This table holds calculated effective electron mass and minimum direct gap for 8 crystals of three elements. The method was PBE, run in GPAW 26.7.0. The geometries come from an earlier relaxation with PBEsol.

```
crystal   structure  electron mass (mₑ)  minimum direct gap (eV)
K2SnF6          P-3                0.71                      5.5
Si2GeO6          C2                0.53                      5.0
NaLuC4           Cm                0.86                      3.0
Hf3SnO8        Immm                0.49                      2.6
SnSiO4         P321                0.57                      2.3
Bi3Se4Br       C2/m                0.41                      1.0
InBN2          P3m1                0.18                      0.8
NbAsO4         Cmmm                0.24                      0.6
```

Here minimum direct gap and effective electron mass mostly rise together. A larger minimum direct gap usually comes with a larger effective electron mass. Compare K2SnF6 and NaLuC4. K2SnF6 has the larger minimum direct gap, 5.5 eV against 3.0 eV. But its effective electron mass, 0.71 mₑ, is smaller than the 0.86 mₑ of NaLuC4. Of all the crystals here, K2SnF6 has the largest minimum direct gap: 5.5 eV. At the other end sits NbAsO4, with 0.6 eV.